Below are the calculated lattice parameter a and density of 9 crystals of space group P4mm that contain oxygen. All values come from rev-vdW-DF2 calculations in VASP.

```
crystal	a (Å)	density (g/cm³)
CdCu2Pb3O6	3.9424	8.389
CdCu2Ge3O6	3.7913	5.598
Cu2GeSnO4	3.7815	5.639
BaSnBr2O2	3.8998	5.601
YAuO2	4.0706	9.379
GeSnI2O2	3.7292	5.917
ZnCdPb2O4	4.0317	8.264
GeSnBr2O2	3.6736	5.735
GeSnCl2O2	3.6283	4.854
```

YAuO2 shows the highest density in the table, 9.379 g/cm³, while GeSnCl2O2 shows the lowest, 4.854 g/cm³. Crystals with a larger lattice parameter a mostly have a higher density as well. CdCu2Ge3O6 does not follow this tendency: its lattice parameter a is larger than that of GeSnBr2O2 (3.7913 Å compared with 3.6736 Å), yet its density is lower (5.598 g/cm³ compared with 5.735 g/cm³). Crystals that contain germanium, 5 in this table, reach a mean density of 5.549 g/cm³. The remaining crystals have a mean of 7.908 g/cm³.